This table gives the gap between filled and empty levels and change in volume per atom for 8 point defects in crystals that contain oxygen. The values come from calculations with r2SCAN+D3(BJ), done in the unnamed plane-wave code.

| crystal | crystal structure | defect | gap between filled and empty levels (eV) | change in volume (%) |
|---|---|---|---|---|
| MgO | rock salt | Pd-doped, cell of 54 atoms | 1.792 | 1.174 |
| ZrO2 | Pca2_1 | Ca-doped, cell of 24 atoms | 0.335 | 3.200 |
| V2O5 | Pmmn | Zr-doped, cell of 28 atoms | 1.409 | 0.991 |
| InCuO2 | R-3m | 3.12% S | 0.714 | 1.690 |
| BaGeB2O6 | R-3 | 7.14% Al | 4.888 | 1.107 |
| SnO2 | rutile | 25% Na | 0.000 | 6.794 |
| SrCaTi2O6 | I-42m | Ba-doped, cell of 40 atoms | 2.587 | 1.087 |
| SiO2 | P4_2/mnm | Re-doped, cell of 48 atoms | 0.587 | 2.658 |

Crystals with a larger gap between filled and empty levels mostly have a smaller change in volume per atom. There are exceptions. The tendency fails for BaGeB2O6 with 7.14% Al and Zr-doped V2O5. Of the two, BaGeB2O6 with 7.14% Al has the larger gap between filled and empty levels, with 4.888 eV against 1.409 eV. But the change in volume per atom of BaGeB2O6 with 7.14% Al is larger: 1.107 % against 0.991 %. At the top of the range in change in volume per atom stands SnO2 with 25% Na, with 6.794 %. At the bottom stands Zr-doped V2O5, with 0.991 %.